Calculations with PBE in the unnamed plane-wave code provided the volume per atom and density of 7 crystals of space group R3m that contain oxygen, which are listed in the table below. The mean atomic mass requires no calculation, since it is determined by the formula alone. Measured volumes are usually slightly smaller than those from PBE, and measured densities correspondingly slightly higher.

| crystal | mean atomic mass (u) | volume per atom (Å³) | density (g/cm³) |
|---|---|---|---|
| MgO | 20 | 12.3 | 2.73 |
| CaO | 28 | 14.2 | 3.29 |
| GaO2 | 34 | 13.5 | 4.18 |
| Y3ScO6 | 41 | 13.9 | 4.89 |
| SrO | 52 | 17.5 | 4.92 |
| CoO | 37 | 12.2 | 5.08 |
| CeO2 | 57 | 13.6 | 7.01 |

In general, a higher density goes with a higher mean atomic mass, although the trend is not strict. One counterexample is CoO, whose density of 5.08 g/cm³ is higher than that of Y3ScO6 (4.89 g/cm³). Its mean atomic mass of 37 u is nevertheless lower than the 41 u found for Y3ScO6.

Although its atoms are heavier, Y3ScO6 is the less dense of the two, because they take up more room: 13.9 Å³ per atom against 12.2 Å³ for CoO. In the series MgO 2.73 g/cm³, CaO 3.29 g/cm³, SrO 4.92 g/cm³, one element is replaced by the next heavier member of its group, and the density rises at each step. Of all entries, CeO2 shows the highest density and MgO the lowest, with values of 7.01 g/cm³ and 2.73 g/cm³.